Electron affinity, ionisation energy and band gap in films that contain germanium, calculated values

Calculated data: electron affinity, ionisation energy and band gap of 12 films that contain germanium. Method: PBE0@PBE. Program: GPAW 26.7.0. Relaxation of the structures was done earlier, with PBEsol.

| crystal | crystal structure | film | electron affinity (eV) | ionisation energy (eV) | band gap (eV) |
|---|---|---|---|---|---|
| GeO2(0001) | P3_121 | 5.7 Å | 5.273 | 9.923 | 4.65 |
| In2Ge2O7(110) | C2/m | 5.2 Å | 5.114 | 9.225 | 4.11 |
| GeSnO4(001) | P-42_1m | 18.3 Å | 5.074 | 7.608 | 2.53 |
| SiGeO4(010) | Cmmm | 15.3 Å | 4.485 | 9.428 | 4.94 |
| MgGeO3(001) | C2/c | 7.6 Å | 3.892 | 8.337 | 4.45 |
| Al4GeO8(001) | C2/m | 22.7 Å | 3.676 | 8.356 | 4.68 |
| Si2Ge(001) | C2/m | 10.0 Å, H-capped | 3.050 | 5.632 | 2.58 |
| SiGe(110) | zinc blende | 15.7 Å, H-capped | 3.017 | 5.079 | 2.06 |
| Si3GeSn2(100) | I-4m2 | 8.3 Å, H-capped | 3.015 | 5.164 | 2.15 |
| Si2Ge3Sn(100) | I-4m2 | 4.0 Å, H-capped | 2.555 | 5.413 | 2.86 |
| ZrGeO4(001) | I4_1/a | 10.5 Å | 2.544 | 9.206 | 6.66 |
| Ca4SiGe(101) | P4/mmm | 12.3 Å | 1.590 | 3.439 | 1.85 |

Ionisation energy ranges from 3.439 eV for Ca4SiGe(101) to 9.923 eV for GeO2(0001). The ionisation energy follows the band gap in most cases. A larger band gap tends to mean a higher ionisation energy. ZrGeO4(001) goes against this: its band gap is larger than that of GeO2(0001) (6.66 eV against 4.65 eV), yet its ionisation energy is lower (9.206 eV against 9.923 eV). Split the table by whether the crystals contain oxygen. The 7 that do have a mean ionisation energy of 8.869 eV. The others average 4.945 eV.